## Degree of spin polarisation near the Fermi level and density of states near the Fermi level of crystals that contain iridium

I calculated the degree of spin polarisation near the Fermi level and density of states near the Fermi level of 12 crystals that contain iridium with PBEsol. The program used was GPAW 26.7.0. The results are collected in the table.

| crystal | degree of spin polarisation (%) | DOS within 0.2 eV of the Fermi level (states/eV per atom) |
|---|---|---|
| Co2NiCu4Ir (P4/mmm) | 56.14 | 0.97 |
| Fe2CoPt2Ir3 (Pmm2) | 7.77 | 1.07 |
| CoIrMo2 (P3m1) | 19.34 | 0.96 |
| SrCaHfIrO6 (I-4) | 48.54 | 0.44 |
| Ni2CuIr3 (P3m1) | 14.40 | 1.33 |
| Co2NiIr (P2_1/m) | 20.93 | 1.27 |
| Co5Ir (Cmmm) | 28.05 | 1.42 |
| CoIr2 (C2/c) | 1.27 | 1.21 |
| FeIr7 (Fm-3m) | 26.14 | 1.08 |
| Co2RhIr (P2/m) | 41.55 | 1.47 |
| V2Cu3Ir3 (P-4m2) | 35.49 | 0.92 |
| CoNi2Ir3Si3 (I-4m2) | 26.71 | 1.07 |

Knowing the degree of spin polarisation near the Fermi level of a crystal in this table does not help much to guess its density of states near the Fermi level. The density of states near the Fermi level ranges from 0.44 states/eV per atom for SrCaHfIrO6 to 1.47 states/eV per atom for Co2RhIr.